# Calculated density and minimum optical phonon frequency of crystals that contain magnesium

Calculated values of the density and minimum optical phonon frequency are presented for 10 crystals that contain magnesium. The calculations were carried out with MACE at the MACE-MPA-0 level.

<table>
<tr><th>crystal</th><th>density (g/cm³)</th><th>min. optical phonon at Γ (cm⁻¹)</th></tr>
<tr><td>Mg2CdCu3O6 (R32)</td><td>5.2</td><td>−94.8</td></tr>
<tr><td>MgZnAsBr (R3m)</td><td>3.6</td><td>−57.7</td></tr>
<tr><td>Ca2MgSe3 (Immm)</td><td>3.8</td><td>−33.6</td></tr>
<tr><td>MgCoPt2O4 (P2/m)</td><td>10.0</td><td>68.1</td></tr>
<tr><td>MgZn2 (cubic Laves)</td><td>5.2</td><td>60.2</td></tr>
<tr><td>CaLiMg2 (P4/mmm)</td><td>1.5</td><td>137.5</td></tr>
<tr><td>Ba2MgO3 (P-3m1)</td><td>5.5</td><td>−98.7</td></tr>
<tr><td>Mg2ScTaO6 (Pmm2)</td><td>4.4</td><td>−169.8</td></tr>
<tr><td>Mg2CuO3 (P-3m1)</td><td>4.6</td><td>43.3</td></tr>
<tr><td>MgRuO3 (C2/c)</td><td>4.9</td><td>53.2</td></tr>
</table>

For the crystals listed, knowledge of the density gives little indication of the minimum optical phonon frequency. The mean density is 5.8 g/cm³ for the 6 crystals that contain oxygen and 3.5 g/cm³ for all others. The highest density in the table belongs to MgCoPt2O4 (10.0 g/cm³), and the lowest to CaLiMg2 (1.5 g/cm³). Phonon frequencies reported as negative correspond to imaginary modes, and such modes signify that the structure is unstable in this configuration.